**Calculated minimum direct gap and effective hole mass of crystals that contain oxygen**

The minimum direct gap and effective hole mass of 13 crystals that contain oxygen in this table come from BLYP calculations in SIESTA. All geometries come from an earlier relaxation with PBE.

<table>
<tr><th>crystal</th><th>structure</th><th>minimum direct gap (eV)</th><th>hole mass (mₑ)</th></tr>
<tr><td>NaZr2HO5</td><td>Cm</td><td>3.31</td><td>1.7</td></tr>
<tr><td>Mg2TiGeO6</td><td>R3</td><td>3.18</td><td>1.7</td></tr>
<tr><td>Rb3As5O9</td><td>P31m</td><td>3.16</td><td>2.0</td></tr>
<tr><td>K3As5O9</td><td>P31m</td><td>3.12</td><td>2.0</td></tr>
<tr><td>NaScHf2O6</td><td>I-42m</td><td>3.08</td><td>1.3</td></tr>
<tr><td>NaHf2HO5</td><td>Cm</td><td>3.03</td><td>1.6</td></tr>
<tr><td>WO3</td><td>P1</td><td>2.68</td><td>2.5</td></tr>
<tr><td>NaScTi2O6</td><td>I-42m</td><td>2.08</td><td>1.0</td></tr>
<tr><td>TaVO5</td><td>Pm</td><td>1.40</td><td>2.0</td></tr>
<tr><td>TaSbO5</td><td>Pm</td><td>1.37</td><td>2.2</td></tr>
<tr><td>NaScSn2O6</td><td>I-42m</td><td>1.36</td><td>1.0</td></tr>
<tr><td>MgSn5O6</td><td>P3m1</td><td>1.23</td><td>2.8</td></tr>
<tr><td>Lu2Ge2O5</td><td>P-3m1</td><td>1.14</td><td>1.9</td></tr>
</table>

In this table the effective hole mass and the minimum direct gap show no clear relation. Split by whether they contain scandium, the crystals give mean effective hole mass values of 1.1 mₑ (3 crystals) and 2.0 mₑ (the rest).